This table covers 7 crystals of space group P3m1 that contain nitrogen. Their band gap and lattice parameter a were calculated in GPAW at the PBEsol+D3(BJ) level. No calculation is needed for the mean atomic mass, which the formula fixes.

| crystal | mean atomic mass (u) | band gap (eV) | a (Å) |
|---|---|---|---|
| GaAlN2 | 31 | 2.83 | 3.16 |
| AlIn2AsN2 | 60 | 0.00 | 3.19 |
| Ga2InN3 | 49 | 0.44 | 3.30 |
| GaInN2 | 53 | 0.34 | 3.35 |
| GaIn3N4 | 59 | 0.00 | 3.43 |
| Al2GaP2N | 33 | 0.00 | 3.59 |
| Ga3SbPN | 63 | 0.00 | 3.74 |

Of all entries, Ga3SbPN has the largest lattice parameter a, at 3.74 Å, and GaAlN2 the smallest, at 3.16 Å. On the whole, entries whose lattice parameter a is larger show a smaller band gap. Despite a lattice parameter a of 3.35 Å, larger than the 3.19 Å of AlIn2AsN2, GaInN2 has a band gap of 0.34 eV, which is larger than the 0.00 eV of AlIn2AsN2.